**Elastic constant C11 and maximum zone-centre phonon frequency without LO shift, calculated for crystals of three elements**

This brief covers 7 crystals of three elements. Their elastic constant C11 and maximum zone-centre phonon frequency without LO shift were calculated with SevenNet-l3i5, run in SevenNet.

| crystal | structure | C11 (GPa) | max. phonon at Γ, no LO shift (cm⁻¹) |
|---|---|---|---|
| Al2CoAg | P4/mmm | 205.9 | 341.83 |
| Zr4TiO10 | R-3m | 341.4 | 642.42 |
| Sc4AlN5 | I4/mmm | 399.8 | 733.51 |
| ZrSnSe3 | R3m | 69.1 | 214.18 |
| Y2GaN3 | P3m1 | 158.6 | 606.09 |
| V2ZnAl | P4/mmm | 232.0 | 336.90 |
| Hf2CO | R-3m | 348.9 | 619.93 |

On the whole, the maximum zone-centre phonon frequency without LO shift rises with the elastic constant C11. Compare V2ZnAl with Y2GaN3: the elastic constant C11 is 232.0 GPa against 158.6 GPa, so higher for V2ZnAl, while the maximum zone-centre phonon frequency without LO shift of V2ZnAl is lower, 336.90 cm⁻¹ against 606.09 cm⁻¹. The elastic constant C11 of Sc4AlN5 is the highest in the table, at 399.8 GPa, and that of ZrSnSe3 the lowest, at 69.1 GPa.